The following entries cover 15 crystals that contain zinc. Their mean nearest-neighbour distance and band gap are calculated values, obtained with PBEsol in the unnamed plane-wave code. The mean atomic mass is not a calculated result but follows directly from the formula.

<table>
<tr><th>crystal</th><th>structure</th><th>mean nearest-neighbour distance (Å)</th><th>mean atomic mass (u)</th><th>band gap (eV)</th></tr>
<tr><td>Zn2SnS3</td><td>P-3m1</td><td>2.58</td><td>57.61</td><td>0.000</td></tr>
<tr><td>Zn6GeSn</td><td>Pmm2</td><td>2.62</td><td>72.95</td><td>0.000</td></tr>
<tr><td>ZnMoN2</td><td>P-3m1</td><td>2.09</td><td>47.34</td><td>0.000</td></tr>
<tr><td>ZnHg4Te4Se</td><td>R3m</td><td>2.71</td><td>145.71</td><td>0.000</td></tr>
<tr><td>Mg3ZnSi2</td><td>Pn-3m</td><td>2.69</td><td>32.41</td><td>0.000</td></tr>
<tr><td>K2ZnCdAs2</td><td>P-6m2</td><td>2.86</td><td>67.64</td><td>0.000</td></tr>
<tr><td>LiZnGe</td><td>P6_3mc</td><td>2.58</td><td>48.32</td><td>0.000</td></tr>
<tr><td>Zn3HgSe4</td><td>Cm</td><td>2.47</td><td>89.08</td><td>0.461</td></tr>
<tr><td>Zn2Sn2AsP3</td><td>C2</td><td>2.41</td><td>67.00</td><td>0.549</td></tr>
<tr><td>TiZnNi3SiO8</td><td>R3m</td><td>1.83</td><td>31.81</td><td>0.763</td></tr>
<tr><td>MnZnO3</td><td>R32</td><td>1.91</td><td>33.66</td><td>1.202</td></tr>
<tr><td>ZnAu2SiS4</td><td>Pmn2_1</td><td>2.22</td><td>76.96</td><td>1.317</td></tr>
<tr><td>ZnS</td><td>R3m</td><td>2.32</td><td>48.72</td><td>2.113</td></tr>
<tr><td>SrZnO2</td><td>Pnma</td><td>2.10</td><td>46.25</td><td>2.212</td></tr>
<tr><td>SrZnF4</td><td>Cmc2_1</td><td>2.07</td><td>38.17</td><td>4.358</td></tr>
</table>

Close agreement in mean nearest-neighbour distance between ZnMoN2 and SrZnF4 (2.09 Å against 2.07 Å) is not matched in band gap, where the values are 0.000 eV and 4.358 eV. A larger mean nearest-neighbour distance generally goes with a smaller band gap in this table, with some exceptions. Compared with ZnMoN2, Zn3HgSe4 has the larger mean nearest-neighbour distance (2.47 Å against 2.09 Å) and yet the larger band gap (0.461 eV against 0.000 eV). A further exception is found in SrZnO2 and TiZnNi3SiO8. Although the mean nearest-neighbour distance of SrZnO2 is larger, at 2.10 Å compared with 1.83 Å, its band gap (2.212 eV) is larger than that of TiZnNi3SiO8 (0.763 eV). Band gaps calculated with PBEsol are usually smaller than measured ones.